Collected here are 8 films that contain nickel together with their work function and density of states near the Fermi level, as calculated in VASP with LDA. The geometries were taken from an earlier relaxation with PBEsol, a method different from the one used here.

| crystal | crystal structure | film | work function (eV) | DOS within 0.2 eV of the Fermi level (states/eV per atom) |
|---|---|---|---|---|
| FeNiB2(010) | Pmn2_1 | 10.2 Å | 4.8 | 0.7 |
| NiPdSi2(010) | Pmn2_1 | 5.4 Å | 5.2 | 0.7 |
| TiNiGe2(100) | Pmn2_1 | 7.7 Å | 4.6 | 0.6 |
| Ni2SbAs(11-20) | P-6m2 | 11.3 Å | 5.0 | 0.6 |
| NiPtRu2(010) | Cm | 4.0 Å | 5.1 | 1.8 |
| Ni2Cu3(100) | C2/m | 3.6 Å | 5.1 | 1.2 |
| CoNiCuRu(100) | I-4m2 | 7.1 Å | 5.3 | 1.6 |
| In3Ni2(0001) | P-3m1 | 15.8 Å | 4.5 | 0.4 |

The density of states near the Fermi level ranges from 0.4 states/eV per atom for In3Ni2(0001) up to 1.8 states/eV per atom for NiPtRu2(010). Crystals with a higher density of states near the Fermi level tend to have a larger work function as well. Not every pair fits, however. Compared with NiPdSi2(010), NiPtRu2(010) has the higher density of states near the Fermi level, 1.8 states/eV per atom against 0.7 states/eV per atom, and still its work function of 5.1 eV is smaller than the 5.2 eV of NiPdSi2(010).